**The density of states near the Fermi level and work function of films with (11-20) faces**

The 11 films with (11-20) faces in the table below are compared by their density of states near the Fermi level and work function, which were computed with GPAW at the PBE level. Before these calculations, the structures of the crystals had been relaxed with a different method, PBEsol.

```
crystal	crystal structure	film	DOS within 0.2 eV of the Fermi level (states/eV per atom)	work function (eV)
AuPd(11-20)	R-3m	8.5 Å	0.945	5.041
CuIr(11-20)	WC type	8.0 Å	1.055	4.601
SnTeSe(11-20)	P3m1	10.3 Å	0.444	4.594
Si3C(11-20)	–	8 Å, Si at the surface	0.286	4.579
FePd(11-20)	R-3m	6.7 Å	0.982	4.407
Ag6Au(11-20)	R-3	3.8 Å	0.300	4.377
AlAg(11-20)	WC type	7.3 Å	0.294	4.215
TaInS2(11-20)	P-6m2	9.8 Å	0.382	4.088
InAu2SnBi2(11-20)	R3m	9.4 Å	0.501	4.086
CoCu(11-20)	WC type	3.7 Å	0.981	3.724
FeCo(11-20)	WC type	4.8 Å	1.109	3.404
```

The density of states near the Fermi level does not follow the work function in any obvious pattern across this set of crystals. Of all the crystals in the table, AuPd(11-20) has the largest work function at 5.041 eV, while FeCo(11-20) has the smallest work function at 3.404 eV. In terms of work function, CuIr(11-20) and Si3C(11-20) are almost the same (4.601 eV against 4.579 eV), whereas their density of states near the Fermi level is clearly different (1.055 states/eV per atom against 0.286 states/eV per atom).